Minimum optical phonon frequency, Fermi velocity, maximum zone-centre phonon frequency without LO shift and volume per atom of crystals of space group Pmmm

Here we look at 7 crystals of space group Pmmm. Their minimum optical phonon frequency, Fermi velocity, maximum zone-centre phonon frequency without LO shift and volume per atom were calculated with PBE, using VASP 6.6.1, and are given in the table.

```
crystal,min. optical phonon at Γ (cm⁻¹),mean Fermi velocity (×10⁵ m/s),"max. phonon at Γ, no LO shift (cm⁻¹)",volume per atom (Å³)
Ni2CuIr,109.8,2.002,244.74,12.2
Ni2AuIr,79.4,2.057,229.33,13.6
CuPt3,65.4,2.643,190.64,14.8
Ti2AlGa,143.2,3.263,309.66,16.0
Fe2CoAu,110.2,3.382,257.27,13.3
Zr2SiGe,86.6,3.962,315.52,18.9
Ta2ZnGe,-55.3,5.096,223.45,16.5
```

Zr2SiGe comes out with the largest volume per atom in the table, 18.9 Å³, while Ni2CuIr has the smallest, 12.2 Å³. In general, the volume per atom and the Fermi velocity go up together, although not in every case. CuPt3 and Fe2CoAu depart from this pattern. The volume per atom is larger for CuPt3 (14.8 Å³) than for Fe2CoAu (13.3 Å³), yet the Fermi velocity of CuPt3, at 2.643 ×10⁵ m/s, is lower than the 3.382 ×10⁵ m/s found for Fe2CoAu.

A quick word on reading the phonon table: any negative value is really an imaginary frequency, so the structure would not stay stable in this form.